Computed minimum optical phonon frequency, elastic constant C44 and elastic constant C33 of crystals that contain lutetium

For 14 crystals that contain lutetium, the following table gives the minimum optical phonon frequency, elastic constant C44 and elastic constant C33. These values come from calculations with MACE-MPA-0, carried out in MACE.

| crystal | min. optical phonon at Γ (cm⁻¹) | C44 (GPa) | C33 (GPa) |
|---|---|---|---|
| LuScAl2O6 (R3) | 161.7 | 96 | 320.26 |
| LuTaSi2O8 (I-4m2) | 137.1 | 90 | 453.65 |
| LuYAl2O6 (P-3m1) | 95.7 | 139 | 273.90 |
| GdLuO3 (P3m1) | 91.1 | 75 | 187.12 |
| Lu4Y2O9 (R3) | 89.6 | 86 | 197.18 |
| LaLuAl2O6 (P-3m1) | 84.6 | 120 | 257.17 |
| LuHf2TaO8 (I-4) | 83.6 | 22 | 310.31 |
| RbLuAsI (R3m) | 43.9 | 3 | 11.85 |
| LuIn2BiO6 (P-3m1) | 43.5 | 62 | 195.04 |
| LuAuO2 (P6_3/mmc) | 35.3 | 22 | 274.71 |
| LuInCu2O4 (P-3m1) | 33.2 | 18 | 271.10 |
| LuYAu6 (R-3m) | 27.9 | 9 | 156.30 |
| Lu2Se2S (P-6m2) | 20.7 | 11 | 154.86 |
| LuScO3 (R-3c) | −238.2 | 59 | 142.85 |

Crystals with a higher minimum optical phonon frequency tend to have a higher elastic constant C44 as well, although this is a tendency rather than a strict rule. Compare RbLuAsI with LuScO3: RbLuAsI has the higher minimum optical phonon frequency, 43.9 cm⁻¹ against −238.2 cm⁻¹, while its elastic constant C44 of 3 GPa is lower than the 59 GPa of LuScO3. Although LaLuAl2O6 and LuHf2TaO8 hardly differ in minimum optical phonon frequency (84.6 cm⁻¹ and 83.6 cm⁻¹), they are clearly apart in elastic constant C44, the values being 120 GPa for LaLuAl2O6 and 22 GPa for LuHf2TaO8.

Where a frequency in the table is negative, it should be read as an imaginary frequency. Such a mode tells us that the structure, as given here, is not stable.